For 10 crystals that contain lead, the densities of states near the Fermi level were computed at the PBE level with Quantum ESPRESSO. The results are collected in the table. No calculation is required for the mean atomic mass, which is determined by the formula.

```
crystal     structure  mean atomic mass (u)  DOS within 0.2 eV of the Fermi level (states/eV per atom)
GePb             R-3m                 139.9                                                        0.6
PbBiO2       P6_3/mmc                 112.0                                                        0.5
GePb2C         P6_3mc                 124.8                                                        0.4
GePb2C          P-4m2                 124.8                                                        0.3
ZnPb3Te2S2     P4/mmm                 125.8                                                        0.3
CuPb2O3          Immm                  87.7                                                        0.1
BePbAs2           R3m                  91.5                                                        0.1
Si4GePb          P3m1                  65.4                                                        0.1
MgPbB4C4         P2/m                  32.3                                                        0.1
Si5Sn2Pb           Pm                  73.1                                                        0.0
```

Among the crystals listed, GePb has the highest density of states near the Fermi level, at 0.6 states/eV per atom, and Si5Sn2Pb the lowest, at 0.0 states/eV per atom. Where the density of states near the Fermi level is higher, the mean atomic mass is, as a rule, higher too. Against this trend, the mean atomic mass of PbBiO2 (112.0 u) is lower than that of ZnPb3Te2S2 (125.8 u), even though the density of states near the Fermi level of PbBiO2 (0.5 states/eV per atom) is higher than that of ZnPb3Te2S2 (0.3 states/eV per atom).